The ionisation energy, electron affinity and band gap of films with (11-20) faces from calculation

The calculations used PBE as implemented in GPAW with local orbitals. They were carried out for 6 films with (11-20) faces. The table gives the resulting ionisation energy, electron affinity and band gap. The crystal structures had been relaxed with r2SCAN before these calculations.

| crystal | crystal structure | film | ionisation energy (eV) | electron affinity (eV) | band gap (eV) |
|---|---|---|---|---|---|
| SrGaSiH(11-20) | P3m1 | 8.4 Å | 3.9 | 3.362 | 0.5 |
| MgGeN2(11-20) | R3m | 4.8 Å | 5.1 | 4.450 | 0.7 |
| CaCd2P2(11-20) | P-3m1 | 8.6 Å | 4.4 | 3.595 | 0.8 |
| Si3Ge(11-20) | R3m | 15.5 Å, H-capped | 4.4 | 3.518 | 0.9 |
| Ba2PCl(11-20) | R-3m | 9.2 Å | 3.0 | 1.786 | 1.2 |
| ZnCd2TeSe2(11-20) | P3m1 | 8.8 Å | 5.5 | 4.054 | 1.5 |

Sorted by electron affinity, the table starts with Ba2PCl(11-20) at 1.786 eV. It ends with MgGeN2(11-20) at 4.450 eV. The table shows a tendency. A larger electron affinity usually comes with a higher ionisation energy. MgGeN2(11-20) does not fit this pattern when set beside ZnCd2TeSe2(11-20). Its electron affinity is larger, 4.450 eV against 4.054 eV. Its ionisation energy is lower, 5.1 eV against 5.5 eV.